### Crystals of space group Pmmm that contain silicon: lattice parameter a, formation energy and density

For 8 crystals of space group Pmmm that contain silicon, the lattice parameter a, formation energy and density were calculated with PBEsol in Quantum ESPRESSO, and the results are collected below. Unlike the other columns, the mean atomic mass is not calculated but taken from the chemical formula. Whether each of these crystals can be made is not something these calculations can decide, and some of them have so far existed only on paper.

```
crystal,a (Å),formation energy (eV/atom),density (g/cm³),mean atomic mass (u)
TiSiO4,2.7943,-2.8794,4.22,23
SnSiO4,2.9514,-2.0352,5.76,35
HfSiO4,2.9621,-2.9229,7.20,45
Zr2SiSnO8,3.0986,-2.7018,5.52,38
Ti3TaSi4,3.5572,-0.5394,6.27,55
LaYRu6Si4,3.6211,-0.6661,8.17,79
HfTi2TaSi4,3.6364,-0.4983,7.74,71
Pd3Pt3Si2,3.8363,-0.4415,14.11,120
```

On the whole, the lattice parameter a is larger where the mean atomic mass is higher, although the rule is not strict. HfSiO4 and Zr2SiSnO8 provide a counterexample. The mean atomic mass of HfSiO4 is higher (45 u against 38 u), but the lattice parameter a of HfSiO4 is smaller (2.9621 Å against 3.0986 Å). Of the crystals in the table, Pd3Pt3Si2 has the largest lattice parameter a, at 3.8363 Å, while TiSiO4 has the smallest, at 2.7943 Å.